## Minimum direct gap and effective electron mass in crystals that contain carbon

For 13 crystals that contain carbon, the minimum direct gap and effective electron mass given below were calculated with rVV10 using VASP 6.6.1. Unlike the other quantities, the mean atomic mass is taken from the formula rather than calculated.

```
crystal         structure  minimum direct gap (eV)  electron mass (mₑ)  mean atomic mass (u)
FeC5O5               C2/c                     3.37               4.324                    18
HgH14C14N2Cl2O        P-1                     1.98               2.700                    15
H16C11S2              P-1                     1.74               2.603                     7
HC5SIO             P2_1/c                     0.85               2.436                    26
H3CCl              P2_1/c                     5.13               2.137                    10
Te4H6C13              P-1                     1.20               1.978                    29
H4SeCN2           P-42_1m                     3.25               1.783                    15
H4CSN2            P-42_1m                     3.72               1.744                    10
H7C11N             P2_1/c                     2.05               1.452                     8
H16C11O2              P-1                     2.71               1.035                     6
H3C4S2NO              P-1                     1.11               0.932                    13
HgH6C2             P2_1/c                     3.95               0.883                    26
CdH6C2             P2_1/c                     3.55               0.800                    16
```

Minimum direct gap and effective electron mass are not clearly related in these crystals.